### Lattice parameter a and longitudinal speed of sound of crystals with the antifluorite structure

Below are 10 crystals with the antifluorite structure. Their lattice parameter a and longitudinal speed of sound were calculated using CHGNet 0.3.0 as implemented in the chgnet package. The mean atomic mass is not a calculated result but follows from the formula.

| crystal | mean atomic mass (u) | a (Å) | longitudinal speed of sound (km/s) |
|---|---|---|---|
| Mg2Ge | 40.4 | 6.42 | 5.268 |
| Mg2Ni | 35.8 | 6.13 | 4.783 |
| Mg2Cu | 37.4 | 6.24 | 4.282 |
| Al2Au | 83.6 | 6.06 | 3.864 |
| Mg2Pd | 51.7 | 6.35 | 3.837 |
| Mg2Sn | 55.8 | 6.81 | 3.536 |
| Rb2Se | 83.3 | 8.10 | 2.994 |
| Ga2Au | 112.1 | 6.21 | 2.850 |
| Rb2S | 67.7 | 7.82 | 2.638 |
| Mg2Pb | 85.3 | 6.94 | 2.489 |

On the whole, the longitudinal speed of sound is lower where the mean atomic mass is higher. The tendency does not hold for Al2Au against Mg2Sn: the mean atomic mass is higher for Al2Au (83.6 u against 55.8 u), whereas its longitudinal speed of sound is higher (3.864 km/s against 3.536 km/s). The mean longitudinal speed of sound is 4.032 km/s for the 6 crystals that contain magnesium and 3.087 km/s for the others.